Computed distance to the site's neighbours and density of states near the Fermi level across point defects in crystals that contain indium

Using CP2K 2026.2 with PBEsol, we computed the distance to the site's neighbours and density of states near the Fermi level for a set of 8 point defects in crystals that contain indium, listed in the table that follows.

| crystal | crystal structure | defect | mean distance to neighbours (Å) | DOS within 0.4 eV of the Fermi level (states/eV per atom) |
|---|---|---|---|---|
| Ti3InC | Pm-3m | 25% Mg | 2.98 | 0.7 |
| InNi3Sn2 | P6/mmm | Pb-doped, cell of 36 atoms | 2.69 | 0.5 |
| InAs | R-3m | 25% Sn, +0.8% biaxial strain in the (111) plane | 2.86 | 0.5 |
| In2Pd3PCl | R3m | S-doped, cell of 28 atoms | 2.31 | 0.4 |
| InPd2Sb | P4/mmm | 25% Al | 2.62 | 0.4 |
| KIn6Au4 | P-6m2 | 16.7% Cd | 2.89 | 0.3 |
| In4SbAs2N | Pmm2 | 12.5% C | 2.20 | 0.2 |
| In2AsN | R3m | C-doped, −2% biaxial strain in the (0001) plane, cell of 28 atoms | 2.24 | 0.2 |

There is a general tendency for a higher density of states near the Fermi level to come with a larger distance to the site's neighbours, with some exceptions. An exception to this trend shows up with KIn6Au4 with 16.7% Cd and Pb-doped InNi3Sn2. Although KIn6Au4 with 16.7% Cd has the larger distance to the site's neighbours of the two (2.89 Å against 2.69 Å), its density of states near the Fermi level is lower, at 0.3 states/eV per atom against 0.5 states/eV per atom.